The table lists the density and Young's modulus of 11 crystals that contain sulfur, calculated with PBEsol in the unnamed code.

```
crystal      structure  density (g/cm³)  Young's modulus (GPa)
NaH3SO5             Cc             2.13                   32.6
Al2TeS2         I4_1md             3.28                   48.5
RbY2CuS4          Cmcm             4.19                   85.5
Cr2CdS4         spinel             4.38                   86.6
CdSO4           Pmn2_1             4.70                   69.2
GaCuSeS             Cc             5.12                   90.0
In4Se5S             P1             5.27                   32.7
ZnCd3Te2SeS         Cm             5.60                   45.8
Cd2HgSeS2         Imm2             6.05                   44.7
Y2Ni3S2           R-3m             6.07                  111.1
Ag2HgSnTe3S         Cc             6.49                   36.9
```

The density ranges from 2.13 g/cm³ for NaH3SO5 to 6.49 g/cm³ for Ag2HgSnTe3S. In this table, Young's modulus and density show no clear relation. The Young's modulus hardly differs between NaH3SO5 (32.6 GPa) and In4Se5S (32.7 GPa), while the density does (2.13 g/cm³ against 5.27 g/cm³).

Calculations of this kind do not show whether all these crystals can be made. Some exist only on paper.